Minimum direct gap and mean nearest-neighbour distance of crystals of space group P3m1

This table holds calculated minimum direct gap and mean nearest-neighbour distance for 11 crystals of space group P3m1. The method was PBEsol, and the program VASP. The column for mean atomic mass is obtained from the formula of each crystal and not from the calculations.

| crystal | minimum direct gap (eV) | mean nearest-neighbour distance (Å) | mean atomic mass (u) |
|---|---|---|---|
| Zn6TeSeS4 | 0.155 | 2.35 | 60.6 |
| Zn6TeS5 | 0.157 | 2.34 | 56.7 |
| Ga3InB2P6 | 0.157 | 2.18 | 44.3 |
| LaAlGaSb3 | 0.362 | 2.74 | 100.1 |
| Sr3GeS | 0.636 | 3.02 | 73.5 |
| SiPbP2 | 0.871 | 2.35 | 74.3 |
| Mg3CdTeS3 | 0.892 | 2.50 | 51.1 |
| Mg7CdO8 | 1.246 | 1.99 | 25.7 |
| YGa3N4 | 1.601 | 1.98 | 44.3 |
| MgGePN | 1.832 | 2.02 | 35.5 |
| CsKHfF6 | 7.276 | 2.19 | 51.6 |

A larger mean nearest-neighbour distance mostly goes together with a higher mean atomic mass in this table. One departure from this concerns Mg3CdTeS3 and Zn6TeS5. Although the mean nearest-neighbour distance of Mg3CdTeS3 is larger, at 2.50 Å against 2.34 Å, its mean atomic mass is lower, at 51.1 u against 56.7 u. The mean nearest-neighbour distance ranges from 1.98 Å for YGa3N4 to 3.02 Å for Sr3GeS.